Band gaps for a set of crystals that contain boron

We calculated the band gaps of 7 crystals that contain boron. The method was HSE06, and the program was VASP. The atomic positions and cells had been relaxed with r2SCAN before these runs. Note one point about the mean atomic mass. It is taken from the formula, not calculated.

| crystal | structure | band gap (eV) | mean atomic mass (u) |
|---|---|---|---|
| ZrB2 | P6/mmm | 0.000 | 37.61 |
| InB4N5 | R3m | 0.000 | 22.81 |
| BP | NiAs type | 0.000 | 20.89 |
| B7Sb3P4 | R3m | 0.748 | 40.35 |
| B2PN | Pmn2_1 | 1.217 | 16.65 |
| B6Sb5P | P31m | 1.351 | 58.72 |
| VBO4 | I-4 | 4.399 | 20.96 |

The mean atomic mass does not follow the band gap in any clear way here.